We calculate band gap, surface energy and electron affinity for 10 films with (100) faces that contain sulfur with PBEsol, running VASP, and list the results below.

| crystal | crystal structure | film | band gap (eV) | surface energy (J/m²) | electron affinity (eV) |
|---|---|---|---|---|---|
| HfSnS4(100) | P2_1 | 18.6 Å | 0.621 | 0.5 | 5.8 |
| MgZn4S5(100) | I-4 | 4.3 Å | 2.172 | 0.8 | 4.2 |
| CsTlP2S6(100) | Imm2 | 10.6 Å | 1.627 | 0.1 | 4.1 |
| AgBiSCl2(100) | Cmcm | 8.0 Å | 1.591 | 0.3 | 4.3 |
| ZnCd4Se2S3(100) | Imm2 | 4.1 Å | 2.151 | 0.3 | 3.8 |
| Al2In2S5O(100) | C2 | 4.5 Å | 0.712 | 0.5 | 5.1 |
| CuBiS2(100) | Pnma | 15.4 Å | 0.273 | 0.4 | 4.2 |
| Cd5SeS4(100) | Imm2 | 6.2 Å | 1.693 | 0.4 | 4.1 |
| RbLiS(100) | P4/nmm | 10.9 Å | 2.277 | 0.4 | 1.7 |
| GaInSeS(100) | Pmn2_1 | 3.9 Å | 1.094 | 0.2 | 4.5 |

The table shows the electron affinity mostly running against the band gap: larger band gap, smaller electron affinity. GaInSeS(100) and CuBiS2(100) do not fit the tendency. With the larger band gap (1.094 eV against 0.273 eV), GaInSeS(100) still has the larger electron affinity (4.5 eV against 4.2 eV). The band gap is largest for RbLiS(100) (2.277 eV) and smallest for CuBiS2(100) (0.273 eV).